# Results for point defects in crystals that contain germanium: distance to the site's neighbours and change in volume per atom

Here we collect 18 point defects in crystals that contain germanium and their distance to the site's neighbours and change in volume per atom. Every value was calculated with PBEsol, using GPAW.

```
crystal      crystal structure                                                            defect  mean distance to neighbours (Å)  change in volume (%)
Si3Ge5Sn2                  R3m                                                            25% Ga                            2.450                -2.505
GeSn                      Pmma                                                          6.25% In                            2.686                -0.229
Si3Ge7C6                    Cm                                                           8.33% P                            2.384                 4.123
Ge7Sn                     P3m1                                        Al-doped, cell of 32 atoms                            2.460                -1.575
Ge3Sn                     P3m1                                                           11.1% P                            2.514                -1.330
Ti4Pt4SiGe3               Amm2                                        Hf-doped, cell of 24 atoms                            2.605                 1.337
Ge3N4                    I-43d                                                           6.25% O                            1.935                 1.711
SiGe                    Cmc2_1                 25% Ga, +2.4% biaxial strain in the (10-10) plane                            2.473                 0.347
Si3Ge3Sn2                   Cm                                                          12.5% Ga                            2.448                -1.386
Si3GeC4                   P3m1                                         B-doped, cell of 32 atoms                            1.958                 1.363
SiGe7                     P3m1                                                          3.57% Ga                            2.428                 0.006
Si3Ge                     Pmm2  P-doped, +1% biaxial strain in the (100) plane, cell of 32 atoms                            2.353                -0.624
SiGe6Sn5                  P3m1                                                          16.7% As                            2.504                 0.896
GeSnTeSe                   R3m                                         I-doped, cell of 28 atoms                            3.105                 0.855
Si3Ge2Sn                  P3m1                                                            25% As                            2.460                 0.775
SiGe2Sn                   P3m1                                                           16.7% P                            2.474                -1.144
Si2Ge3                      Cm                                                           12.5% B                            2.105                -4.422
SiGe11                    P3m1                                                          3.03% Ga                            2.438                -0.036
```

In this table the change in volume per atom and the distance to the site's neighbours do not seem to be related in any clear way.